For 9 point defects in crystals that contain antimony, the distance to the site's neighbours and maximum gap near the Fermi level were calculated with r2SCAN using VASP 6.6.1, and the results are collected in the table below.

```
crystal      crystal structure                             defect  mean distance to neighbours (Å)  max. gap near the Fermi level (eV)
AlGa5Sb2As4                 Cm         Ge-doped, cell of 24 atoms                            2.558                               0.241
SrMg2Sb2                 P-3m1         Ag-doped, cell of 30 atoms                            2.893                               1.223
ScNiSb            half-Heusler                           12.5% Hf                            2.587                               0.411
In4SbP3                  P-43m         Ge-doped, cell of 32 atoms                            2.619                               0.380
In5SbP4                  I-4m2                            12.5% S                            2.652                               0.201
Ge3Sb2O9                     –  Al-doped, sheet, cell of 28 atoms                            1.747                               4.155
SrLiSb                    Pnma         Te-doped, cell of 24 atoms                            3.334                               1.106
Al2Ga3Sb5                   Cm                           16.7% Mg                            2.765                               0.892
GeBiSbTe4                    –  Pb-doped, sheet, cell of 28 atoms                            3.201                               0.954
```

In terms of distance to the site's neighbours, Te-doped SrLiSb (3.334 Å) and Al-doped Ge3Sb2O9 (1.747 Å) mark the two ends of the range. No clear relationship between the maximum gap near the Fermi level and the distance to the site's neighbours emerges from this table.